Calculations with PBE in VASP were made for 13 crystals of space group P-4m2, and the Poisson's ratio and transverse speed of sound obtained from them are listed below. The column with the mean atomic mass did not come from the calculations but from the formulas.

| crystal | mean atomic mass (u) | Poisson's ratio | transverse speed of sound (km/s) |
|---|---|---|---|
| GaBP2 | 35.6 | 0.20 | 4.695 |
| AlGa3P4 | 45.0 | 0.24 | 3.745 |
| ZnCdO2 | 52.4 | 0.39 | 2.125 |
| Li2ZnCdAs2 | 56.9 | 0.23 | 2.631 |
| YInN2 | 57.9 | 0.36 | 2.485 |
| MgMnSe2 | 59.3 | 0.36 | 1.978 |
| K3NaTe2 | 65.9 | 0.33 | 1.445 |
| SiGe2Sn | 73.0 | 0.23 | 2.846 |
| In2AsN | 79.6 | 0.35 | 2.046 |
| In2AsP | 83.9 | 0.28 | 2.354 |
| Zn2TeSe | 84.3 | 0.29 | 2.148 |
| In2SbP | 95.6 | 0.28 | 2.158 |
| SiSn3 | 96.1 | 0.25 | 2.297 |

As a tendency, the Poisson's ratio decreased across the table as the transverse speed of sound increased. An exception was found in YInN2 and Zn2TeSe. Although the transverse speed of sound was higher for YInN2 (2.485 km/s) than for Zn2TeSe (2.148 km/s), the Poisson's ratio of YInN2 was higher: 0.36 against 0.29. ZnCdO2 and K3NaTe2 also ran against the tendency. ZnCdO2 had the higher transverse speed of sound, 2.125 km/s against 1.445 km/s, but its Poisson's ratio was higher, 0.39 compared with 0.33. Of all the crystals listed, ZnCdO2 had the highest Poisson's ratio and GaBP2 the lowest.